Minimum direct gap, electron affinity and ionisation energy of selected films that contain tin

Below are 7 films that contain tin with their minimum direct gap, electron affinity and ionisation energy. The values come from SCAN calculations in VASP. Before these calculations, the structures were relaxed with r2SCAN.

<table>
<tr><th>crystal</th><th>crystal structure</th><th>film</th><th>minimum direct gap (eV)</th><th>electron affinity (eV)</th><th>ionisation energy (eV)</th></tr>
<tr><td>CdSnAs2(110)</td><td>I-42d</td><td>8.6 Å</td><td>0.90</td><td>4.349</td><td>5.13</td></tr>
<tr><td>Sn2Pb3S5(010)</td><td>C2/m</td><td>11.7 Å</td><td>1.48</td><td>3.069</td><td>4.51</td></tr>
<tr><td>Si3Sn(100)</td><td>P2/m</td><td>5.7 Å, H-capped</td><td>1.52</td><td>3.508</td><td>4.99</td></tr>
<tr><td>Ge2SnN4(010)</td><td>P2_1/m</td><td>8.0 Å</td><td>0.43</td><td>5.579</td><td>6.00</td></tr>
<tr><td>SiSn(010)</td><td>Imm2</td><td>11.1 Å, H-capped</td><td>0.93</td><td>3.820</td><td>4.75</td></tr>
<tr><td>Si4GeSn(11-20)</td><td>P3m1</td><td>6.1 Å, H-capped</td><td>1.69</td><td>3.289</td><td>4.98</td></tr>
<tr><td>KSn2AsBr2(11-20)</td><td>P-6m2</td><td>8.3 Å</td><td>0.82</td><td>3.505</td><td>4.27</td></tr>
</table>

On the whole, the electron affinity is larger where the ionisation energy is higher. Compare Sn2Pb3S5(010) with KSn2AsBr2(11-20): the ionisation energy is 4.51 eV and 4.27 eV respectively, so Sn2Pb3S5(010) has the higher ionisation energy, yet its electron affinity is smaller (3.069 eV against 3.505 eV). At 5.579 eV, the electron affinity of Ge2SnN4(010) is the largest in the table. That of Sn2Pb3S5(010), 3.069 eV, is the smallest.